Substitution energy and distance to the site's neighbours of 15 selenium-doped crystals, from r2SCAN calculations in the unnamed code.

```json
[
  {"crystal": "GaAs", "crystal structure": "Pa-3", "defect": "Se-doped, cell of 32 atoms", "substitution energy (eV)": 0.18, "mean distance to neighbours (Å)": 2.59},
  {"crystal": "LiNbO3", "crystal structure": "R-3", "defect": "Se-doped, cell of 40 atoms", "substitution energy (eV)": 4.44, "mean distance to neighbours (Å)": 2.55},
  {"crystal": "Ba2IrO4", "crystal structure": "I4/mmm", "defect": "Se-doped, cell of 35 atoms", "substitution energy (eV)": 2.96, "mean distance to neighbours (Å)": 2.43},
  {"crystal": "PdTe2", "crystal structure": "CdI2 type", "defect": "Se-doped, cell of 54 atoms", "substitution energy (eV)": 0.10, "mean distance to neighbours (Å)": 2.60},
  {"crystal": "Ta2O5", "crystal structure": "Cmmm", "defect": "Se-doped, cell of 42 atoms", "substitution energy (eV)": 4.82, "mean distance to neighbours (Å)": 2.57},
  {"crystal": "Zr2S", "crystal structure": "CdI2 type", "defect": "Se-doped, cell of 27 atoms", "substitution energy (eV)": 1.02, "mean distance to neighbours (Å)": 2.66},
  {"crystal": "SiO2", "crystal structure": "P4_12_12", "defect": "Se-doped, cell of 24 atoms", "substitution energy (eV)": 8.61, "mean distance to neighbours (Å)": 1.82},
  {"crystal": "Ti6CN5", "crystal structure": "C2/m", "defect": "Se-doped, cell of 24 atoms", "substitution energy (eV)": 4.97, "mean distance to neighbours (Å)": 2.39},
  {"crystal": "GeN2", "crystal structure": "Pa-3", "defect": "Se-doped, cell of 24 atoms", "substitution energy (eV)": 6.33, "mean distance to neighbours (Å)": 1.78},
  {"crystal": "Ga6PN5", "crystal structure": "Cm", "defect": "Se-doped, cell of 24 atoms", "substitution energy (eV)": 2.34, "mean distance to neighbours (Å)": 2.41},
  {"crystal": "Zr3Hf2S10", "crystal structure": "–", "defect": "Se-doped, sheet, cell of 30 atoms", "substitution energy (eV)": 0.40, "mean distance to neighbours (Å)": 2.69},
  {"crystal": "Cu2ZnSnS4", "crystal structure": "I-4", "defect": "Se-doped, cell of 32 atoms", "substitution energy (eV)": 3.71, "mean distance to neighbours (Å)": 2.62},
  {"crystal": "SrBi2O6", "crystal structure": "P-31m", "defect": "Se-doped, cell of 27 atoms", "substitution energy (eV)": 2.30, "mean distance to neighbours (Å)": 2.63},
  {"crystal": "InAs", "crystal structure": "rock salt", "defect": "Se-doped, cell of 32 atoms", "substitution energy (eV)": -1.24, "mean distance to neighbours (Å)": 2.89},
  {"crystal": "MgAl2O4", "crystal structure": "Cmcm", "defect": "Se-doped, cell of 70 atoms", "substitution energy (eV)": 8.26, "mean distance to neighbours (Å)": 2.26}
]
```

Distance to the site's neighbours ranges from 1.78 Å for Se-doped GeN2 to 2.89 Å for Se-doped InAs. Mostly, a crystal with a higher substitution energy has a smaller distance to the site's neighbours.

An exception is Se-doped Ta2O5: its substitution energy is higher than that of Se-doped Ga6PN5 (4.82 eV against 2.34 eV), yet its distance to the site's neighbours is larger (2.57 Å against 2.41 Å). A further exception: although the substitution energy of Se-doped Zr2S (1.02 eV) is higher than that of Se-doped PdTe2 (0.10 eV), the distance to the site's neighbours of Se-doped Zr2S (2.66 Å) is larger than that of Se-doped PdTe2 (2.60 Å). Mean distance to the site's neighbours: 2.19 Å for the 3 crystals that contain nitrogen, 2.53 Å for the rest. Defect energies are for neutral defects, with atoms exchanged with the pure elements.